Computed density and minimum optical phonon frequency for elemental crystals

Each row of the table is one of 6 elemental crystals. The columns give the density and minimum optical phonon frequency. These are results of rVV10 calculations in the unnamed plane-wave code.

```
crystal  structure  density (g/cm³)  min. optical phonon at Γ (cm⁻¹)
C             Fmmm              2.2                              861
Se          P3_121              4.9                              114
N             C2/c              1.2                               50
O             C2/m              1.5                               21
O         P4_2/mnm              1.5                              -31
Se        P4_2/mnm              4.6                              -44
```

For these crystals, knowing the minimum optical phonon frequency does not help to guess the density. The minimum optical phonon frequency ranges from -44 cm⁻¹ for Se (P4_2/mnm) to 861 cm⁻¹ for C. Check the phonon table for negative frequencies. Each one stands for an imaginary frequency. Their presence means that this form of the structure is not stable.